## Band gaps for crystals of space group Pm that contain phosphorus

Below are the band gaps of 11 crystals of space group Pm that contain phosphorus. These were computed, not measured. We used PBEsol as run in GPAW. The mean atomic mass in the table followed directly from each formula.

```
crystal     mean atomic mass (u)  band gap (eV)
MnFe3Co4P4                 48.51           0.00
Rb2PNO6                    31.19           3.01
SbAs2P                     75.64           0.00
GaInSbP                    84.32           0.00
Al2AsP                     39.96           1.18
In3SbAsP                   95.35           0.00
AlGaInAs2P                 65.39           0.69
Al4Sb2AsP                  57.17           0.38
Na2PNO6                    18.70           3.08
Cs2PNO6                    40.68           3.04
K2PNO6                     21.92           3.00
```

Mean atomic mass and band gap tended to move in opposite directions. A higher mean atomic mass usually came with a smaller band gap. The tendency failed for AlGaInAs2P and MnFe3Co4P4. AlGaInAs2P had a higher mean atomic mass (65.39 u against 48.51 u). But its band gap of 0.69 eV was larger than the 0.00 eV of MnFe3Co4P4. Al2AsP and Cs2PNO6 had nearly the same mean atomic mass, 39.96 u and 40.68 u. Their band gap differed clearly: 1.18 eV against 3.04 eV. The mean band gap was 3.03 eV for the 4 crystals that contain oxygen. It was 0.32 eV for all other crystals.